# Electron affinity and minimum direct gap of films that contain oxygen

I calculated the electron affinity and minimum direct gap of 10 films that contain oxygen with PBE+D3(BJ) in VASP, and the table below lists the results. Before these calculations I relaxed the structures with PBE.

| crystal | crystal structure | film | electron affinity (eV) | minimum direct gap (eV) |
|---|---|---|---|---|
| SiO2(110) | rutile | 6.0 Å | 4.040 | 4.085 |
| RbLaO2(11-20) | R-3m | 7.5 Å | 1.150 | 2.074 |
| InCu3O2(0001) | R-3m | 9.8 Å | 4.341 | 0.181 |
| SnSiO4(110) | I4_1/amd | 9.3 Å | 6.136 | 1.732 |
| LiAlO2(001) | P4_12_12 | 6.3 Å | 2.484 | 3.830 |
| LaAgSO(100) | P4/nmm | 16.4 Å | 2.889 | 1.119 |
| CsNa2BO3(100) | Pmmn | 14.7 Å | 2.060 | 2.112 |
| ZnO(10-10) | wurtzite | 11.4 Å | 4.907 | 0.903 |
| Cs2O(11-20) | R-3m | 8.5 Å | 1.429 | 0.657 |
| LiInO2(001) | I4_1/amd | 7.1 Å | 4.419 | 1.414 |

As far as I can tell, the electron affinity and the minimum direct gap vary independently in this table. Of all entries, SiO2(110) comes out with the largest minimum direct gap (4.085 eV), while InCu3O2(0001) has the smallest (0.181 eV).